The table below lists the maximum gap near the Fermi level and maximum atomic spin moment of 10 point defects in crystals that contain hafnium, all calculated with HSE06 in VASP 6.6.1. The geometries were taken from an earlier relaxation with PBE+D3(BJ).

\begin{tabular}{lrrrr}
\hline
crystal & crystal structure & defect & max. gap near the Fermi level (eV) & max. spin moment of an atom (μB) \\
\hline
HfS3 & P2\_1/m & Ta-doped, +1.5\% biaxial strain in the (001) plane, cell of 32 atoms & 1.1 & 0.560 \\
HfSe2 & CdI2 type & Se vacancy, +0.8\% biaxial strain in the (0001) plane, cell of 26 atoms & 0.9 & 0.216 \\
ZrHfSnSe6 & P3m1 & As-doped, cell of 36 atoms & 0.3 & 0.244 \\
HfSnS4 & P-3m1 & 11.1\% Sb & 0.7 & 0.152 \\
HfS2 & CdI2 type & Lu-doped, +3\% biaxial strain in the (0001) plane, cell of 27 atoms & 1.4 & 0.054 \\
HfAsI & P3m1 & As vacancy, −1\% biaxial strain in the (0001) plane, cell of 26 atoms & 0.7 & 0.081 \\
ZrHf2SeS5 & P3m1 & Se vacancy, cell of 35 atoms & 1.2 & 0.054 \\
HfBrN & Pmmn & Hf vacancy, cell of 23 atoms & 2.3 & 0.518 \\
HfGeTe4 & Cmc2\_1 & Ge interstitial, cell of 37 atoms & 0.3 & 0.160 \\
Hf2BrN2Cl & R3m & Hf vacancy (site 2 of 2), cell of 23 atoms & 1.1 & 0.545 \\
\hline
\end{tabular}

The maximum atomic spin moment and the maximum gap near the Fermi level show no clear relation to each other in this table.